For this table we calculated the mean nearest-neighbour distance and density of 11 crystals of space group C2/m that contain carbon, using r2SCAN as implemented in the unnamed code. Unlike the other columns, the mean atomic mass is worked out from the formula alone.

<table>
<tr><th>crystal</th><th>mean nearest-neighbour distance (Å)</th><th>density (g/cm³)</th><th>mean atomic mass (u)</th></tr>
<tr><td>Zr6C5N</td><td>2.34</td><td>6.7</td><td>51.8</td></tr>
<tr><td>ZrHfCN</td><td>2.29</td><td>10.0</td><td>73.9</td></tr>
<tr><td>HfTa2NbC4</td><td>2.23</td><td>12.4</td><td>85.2</td></tr>
<tr><td>Hf6Al2CN</td><td>2.38</td><td>11.3</td><td>115.1</td></tr>
<tr><td>Si4C</td><td>2.04</td><td>2.6</td><td>24.9</td></tr>
<tr><td>TaNbVC3</td><td>2.14</td><td>9.5</td><td>60.1</td></tr>
<tr><td>ZrTa4C5</td><td>2.22</td><td>12.7</td><td>87.5</td></tr>
<tr><td>Ti6C5N</td><td>2.15</td><td>5.0</td><td>30.1</td></tr>
<tr><td>MgC2</td><td>1.57</td><td>2.2</td><td>16.1</td></tr>
<tr><td>Hf6C5N</td><td>2.31</td><td>12.8</td><td>95.4</td></tr>
<tr><td>TaNb3V2C6</td><td>2.14</td><td>8.3</td><td>52.8</td></tr>
</table>

If you sort by density, Hf6C5N comes out on top with 12.8 g/cm³, while MgC2 sits at the bottom with 2.2 g/cm³. Crystals with a higher mean atomic mass tend to have a higher density as well, though not in every case. An example that goes the other way: the mean atomic mass of Hf6Al2CN (115.1 u) is higher than that of ZrTa4C5 (87.5 u), and still Hf6Al2CN has a lower density, 11.3 g/cm³ compared with 12.7 g/cm³. The atoms in Hf6Al2CN take up 16.951 Å³ each and those in ZrTa4C5 take up 11.438 Å³. That difference is what makes Hf6Al2CN less dense, even with its heavier atoms. Along Ti6C5N 5.0 g/cm³, Zr6C5N 6.7 g/cm³, Hf6C5N 12.8 g/cm³, where one element descends its group, the density climbs steadily from one member to the next.